### Calculated density, maximum atomic spin moment and mean nearest-neighbour distance of crystals of space group R3 that contain oxygen

Using Quantum ESPRESSO 7.5 at the PBE level, we obtain the density, maximum atomic spin moment and mean nearest-neighbour distance for 13 crystals of space group R3 that contain oxygen. The table below summarizes them.

\begin{tabular}{lrrr}
\hline
crystal & density (g/cm³) & max. spin moment of an atom (μB) & mean nearest-neighbour distance (Å) \\
\hline
Cr2BiSbO6 & 6.856 & 2.47 & 2.086 \\
Sc2FeBiO6 & 5.946 & 3.78 & 2.074 \\
Sc2TiBiO6 & 5.780 & 0.16 & 2.056 \\
FeNi2SbO6 & 6.214 & 1.49 & 1.967 \\
FeNi2AsO6 & 5.838 & 1.45 & 1.923 \\
VAl3O6 & 4.111 & 1.50 & 1.890 \\
CrAl3O6 & 4.179 & 2.39 & 1.889 \\
V3InO6 & 2.619 & 0.86 & 1.771 \\
V3GaO6 & 2.531 & 0.75 & 1.755 \\
V3AlO6 & 2.298 & 0.86 & 1.745 \\
CsNiP3O9 & 3.077 & 1.65 & 1.680 \\
MnFeP2O6 & 2.847 & 3.91 & 1.659 \\
LiNiP3O9 & 2.423 & 1.62 & 1.596 \\
\hline
\end{tabular}

On the whole, the mean nearest-neighbour distance grows with the density, although the trend admits exceptions. Compare CsNiP3O9 with V3InO6. The density of CsNiP3O9 is higher (3.077 g/cm³ against 2.619 g/cm³), while its mean nearest-neighbour distance is smaller (1.680 Å against 1.771 Å). For the density, Cr2BiSbO6 marks the upper end of the table at 6.856 g/cm³, and V3AlO6 marks the lower end at 2.298 g/cm³. For the 3 crystals that contain bismuth, the density averages 6.194 g/cm³. The remaining crystals average 3.614 g/cm³. The series V3AlO6 2.298 g/cm³, V3GaO6 2.531 g/cm³, V3InO6 2.619 g/cm³ changes only one element, moving down its group, and the density grows at each step.